### Crystals of space group P-42m and their bulk modulus and lattice parameter a

For 12 crystals of space group P-42m, we calculated the bulk modulus and lattice parameter a with MACE-MPA-0, running MACE. Here is what came out. Unlike the other columns, the mean atomic mass comes straight from the formula rather than from the calculations.

| crystal | bulk modulus (GPa) | mean atomic mass (u) | a (Å) |
|---|---|---|---|
| Si14GeC | 75.11 | 29.86 | 5.3509 |
| Si6SnC | 73.94 | 37.40 | 5.4625 |
| Sc2Ga5InN8 | 127.80 | 41.59 | 4.6824 |
| Si14GePb | 77.93 | 42.06 | 5.5694 |
| ScIn6BN8 | 120.07 | 53.55 | 4.8297 |
| ZrHf2NbO8 | 223.94 | 55.76 | 5.1153 |
| Si6SnPb | 64.77 | 61.80 | 5.7238 |
| Zn4TeSeS2 | 56.14 | 66.53 | 5.6982 |
| Zn4TeSe2O | 61.23 | 70.38 | 5.5408 |
| Zn2CdHgS4 | 58.71 | 71.50 | 5.6546 |
| MgCd3Se2S2 | 45.48 | 72.95 | 6.0387 |
| CaCdHg6S8 | 46.49 | 100.78 | 6.0419 |

Of the crystals in the table, ZrHf2NbO8 has the highest bulk modulus, at 223.94 GPa, and MgCd3Se2S2 the lowest, at 45.48 GPa. Where the bulk modulus is higher, the lattice parameter a is usually smaller. The trend does not hold for Si14GePb compared with Si6SnC. With 77.93 GPa against 73.94 GPa, Si14GePb has the higher bulk modulus, but its lattice parameter a of 5.5694 Å is larger than that of Si6SnC, which is 5.4625 Å. The same happens with Si6SnPb and Zn2CdHgS4. At 64.77 GPa, Si6SnPb has the higher bulk modulus (58.71 GPa for Zn2CdHgS4), and still its lattice parameter a of 5.7238 Å is larger than the 5.6546 Å found for Zn2CdHgS4. Calculations of this kind don't show whether all of these crystals can be made, and some of them exist only on paper.